# A table of ionisation energy, band gap and electron affinity for films that contain gallium

We used SIESTA with LDA to calculate the ionisation energy, band gap and electron affinity of 15 films that contain gallium, and the table summarizes what came out. The geometries used here come from earlier relaxations with PBEsol.

```
crystal            crystal structure    film  ionisation energy (eV)  band gap (eV)  electron affinity (eV)
GaSb(110)                zinc blende   8.6 Å                     4.6            0.5                     4.1
GaInSbN(11-20)                  P3m1   7.8 Å                     4.6            0.2                     4.4
GaTlTe2(101)                  I4/mcm   5.3 Å                     5.0            0.7                     4.3
AlGaSbP(11-20)                  P3m1   6.1 Å                     5.1            0.4                     4.8
AlGa2As3(010)                   Imm2  12.1 Å                     5.2            0.9                     4.3
Ga2AsCl(100)                  Pmn2_1   4.0 Å                     5.3            1.2                     4.2
Ga3AsN2(100)                    Imm2   5.1 Å                     5.4            0.9                     4.5
AlGaInN3(010)                     Cm  14.7 Å                     5.5            1.4                     4.1
Cs2Ga2Br3Cl3(110)               Fmm2  15.0 Å                     5.6            0.9                     4.6
Ga3In2P5(11-20)                  R3m   4.0 Å                     5.6            1.8                     3.9
LiGaS2(11-20)                   P3m1  15.2 Å                     5.8            1.3                     4.6
MgAlGaO4(11-20)                  R3m   7.9 Å                     6.0            2.5                     3.6
Ga3AlN4(010)                      Cm   6.3 Å                     6.1            2.1                     4.0
MgGaInO4(11-20)                  R3m   8.4 Å                     6.2            1.8                     4.5
Al2Ga2GeO8(001)                 C2/m   7.6 Å                     7.0            1.2                     5.8
```

The ionisation energy and the band gap broadly rise together: a higher ionisation energy usually comes with a larger band gap. Al2Ga2GeO8(001) and Ga3In2P5(11-20) go against this tendency: with an ionisation energy of 7.0 eV, Al2Ga2GeO8(001) exceeds Ga3In2P5(11-20) (5.6 eV) in this respect, yet its band gap, 1.2 eV, is smaller than that of Ga3In2P5(11-20), 1.8 eV. Cs2Ga2Br3Cl3(110) and Ga2AsCl(100) also go against the tendency: Cs2Ga2Br3Cl3(110) has the higher ionisation energy (5.6 eV against 5.3 eV), yet its band gap is smaller than that of Ga2AsCl(100) (0.9 eV against 1.2 eV). The mean band gap is 0.4 eV among the 3 crystals that contain antimony and 1.4 eV among those that do not. MgAlGaO4(11-20) stands out with the largest band gap, 2.5 eV, whereas the smallest value, 0.2 eV, is found for GaInSbN(11-20).